### Computed elastic constant C12 and Debye temperature for a set of crystals of three elements

This section collects the elastic constant C12 and Debye temperature of 12 crystals of three elements. Every value was obtained from MACE-MPA-0 calculations carried out in MACE.

```
crystal          structure  C12 (GPa)  elastic Debye temperature (K)
TaMoC2              P4/mmm        319                          600.8
Si2PbN4              I-42d        101                          432.6
ZrSnO3    cubic perovskite         96                          430.5
Al2NiAg                R3m         84                          321.9
Ti2ZnNi             P4/mmm        119                          316.4
In2Cu2O5          P6_3/mmc        148                          291.1
ZnCo2As            Heusler        159                          275.4
HfWN                  P3m1        136                          272.4
Cu4TeSe5              I4/m         63                          249.9
In2AsP                 R3m         44                          242.0
GaAuS2                P3m1         46                          160.1
Rb6BiAs             P4/mmm          5                          106.3
```

Sorting the crystals by Debye temperature reveals a general tendency for the elastic constant C12 to be higher where the Debye temperature is higher. Comparing Si2PbN4 with ZnCo2As shows a departure from the tendency: Si2PbN4 has the higher Debye temperature (432.6 K versus 275.4 K) but the lower elastic constant C12 (101 GPa versus 159 GPa). At 319 GPa, the elastic constant C12 of TaMoC2 is highest among these crystals, and at 5 GPa, that of Rb6BiAs is lowest.